Table of maximum shift of a host atom, outward shift of the neighbours and gap between filled and empty levels across tellurium vacancies

The following table gives calculated maximum shift of a host atom, outward shift of the neighbours and gap between filled and empty levels for 15 tellurium vacancies. The calculations used rev-vdW-DF2 and were carried out in VASP.

```
crystal     crystal structure                                                defect  max. shift of a host atom (Å)  mean outward shift of neighbours (Å)  gap between filled and empty levels (eV)
Ge4TeSe2S                  Pm                          Te vacancy, cell of 31 atoms                            0.6                                -0.564                                      0.46
W2Te3Se                  P3m1            Te vacancy (site 3 of 3), cell of 23 atoms                            0.2                                -0.189                                      0.29
WMoTe3Se                 P3m1            Te vacancy (site 2 of 3), cell of 23 atoms                            0.1                                -0.088                                      0.20
Sb2Te2Se                  P-1            Te vacancy (site 1 of 3), cell of 29 atoms                            0.4                                -0.162                                      0.18
GeBiSb3Te7               P3m1            Te vacancy (site 3 of 7), cell of 35 atoms                            0.2                                -0.172                                      0.16
WMoTeS3                  P3m1                          Te vacancy, cell of 23 atoms                            0.1                                -0.069                                      0.13
Ga2TeSe                 P-6m2                          Te vacancy, cell of 31 atoms                            0.3                                -0.272                                      0.11
MoTeSe                   P3m1            Te vacancy (site 1 of 4), cell of 35 atoms                            0.0                                -0.029                                      0.02
W3MoTe4Se4               P3m1            Te vacancy (site 4 of 4), cell of 35 atoms                            0.0                                -0.021                                      0.00
Te                     P3_221                          Te vacancy, cell of 26 atoms                            0.4                                -0.394                                      0.00
Mo2Te3Se                 P3m1            Te vacancy (site 2 of 3), cell of 23 atoms                            0.1                                -0.047                                      0.00
Ge2Sb2Te5               P-3m1  Te vacancy (next to 3 Ge and 3 Sb), cell of 35 atoms                            0.2                                -0.068                                      0.00
Ge2SbAsTe5               P3m1           Te vacancy (next to 3 As), cell of 35 atoms                            0.3                                -0.009                                      0.00
Y2Ge2Te5                P-3m1            Te vacancy (next to 3 Y), cell of 35 atoms                            0.1                                 0.018                                      0.00
Mo4Te6SeS                P3m1            Te vacancy (site 6 of 6), cell of 35 atoms                            0.1                                 0.003                                      0.00
```

Sorting by outward shift of the neighbours and by gap between filled and empty levels gives broadly opposite orders, since crystals with a larger outward shift of the neighbours tend to have a smaller gap between filled and empty levels. When the Te vacancy in WMoTeS3 and the Te vacancy in Te are compared, the tendency is reversed: the Te vacancy in WMoTeS3 has the larger outward shift of the neighbours, -0.069 Å against -0.394 Å, yet its gap between filled and empty levels is larger, 0.13 eV against 0.00 eV. The Te vacancy in WMoTe3Se and the Te vacancy in Ga2TeSe are a further exception. The outward shift of the neighbours is larger for the Te vacancy in WMoTe3Se (-0.088 Å) than for the Te vacancy in Ga2TeSe (-0.272 Å), but the gap between filled and empty levels does not follow, since 0.20 eV for the Te vacancy in WMoTe3Se is larger than 0.11 eV for the Te vacancy in Ga2TeSe.